Listed here are 11 point defects in crystals that contain aluminium with their defect formation energy, density of states near the Fermi level and maximum shift of a host atom, as calculated with PBE in CP2K 2026.2.

| crystal | crystal structure | defect | defect formation energy (eV) | DOS within 0.4 eV of the Fermi level (states/eV per atom) | max. shift of a host atom (Å) |
|---|---|---|---|---|---|
| CaAl9CoAu | P-6m2 | Co interstitial, cell of 25 atoms | 0.048 | 0.33 | 0.726 |
| LaAl2Pb2 | P-3m1 | Al vacancy, cell of 29 atoms | 0.317 | 0.46 | 0.462 |
| LaAlRu | Imma | Al-on-Ru antisite, +2.25% biaxial strain in the (001) plane, cell of 24 atoms | 0.335 | 0.70 | 0.234 |
| TiAl4Cu | Cmmm | Al vacancy (site 3 of 5), cell of 23 atoms | 0.620 | 0.44 | 0.193 |
| GaAlP2 | P4/mmm | Al-on-P antisite (next to 4 Al and 2 Ga), cell of 32 atoms | 1.170 | 0.36 | 0.193 |
| BaAl9Fe2 | P6/mmm | Fe vacancy, cell of 23 atoms | 1.357 | 0.41 | 0.097 |
| Al6PN5 | P3m1 | Li interstitial, cell of 37 atoms | 1.503 | 0.13 | 0.105 |
| CaAl2 | cubic Laves | C interstitial, cell of 25 atoms | 1.657 | 0.43 | 0.340 |
| AlGaNi2 | Heusler | Ga vacancy, cell of 31 atoms | 1.758 | 0.50 | 0.040 |
| TiNb2Al9 | C2/m | Nb vacancy, cell of 35 atoms | 2.543 | 0.30 | 0.165 |
| SrAl4 | I4/mmm | Sr vacancy, cell of 24 atoms | 2.651 | 0.28 | 0.059 |

On the whole, the maximum shift of a host atom is smaller where the defect formation energy is higher. Compare the C interstitial in CaAl2 and the Al vacancy in TiAl4Cu. Although the defect formation energy of the C interstitial in CaAl2 (1.657 eV) is higher than that of the Al vacancy in TiAl4Cu (0.620 eV), the maximum shift of a host atom of the C interstitial in CaAl2 (0.340 Å) is larger than that of the Al vacancy in TiAl4Cu (0.193 Å). The maximum shift of a host atom ranges from 0.040 Å for the Ga vacancy in AlGaNi2 to 0.726 Å for the Co interstitial in CaAl9CoAu. Each defect is neutral, and its energy is given for exchange of atoms with the pure elements.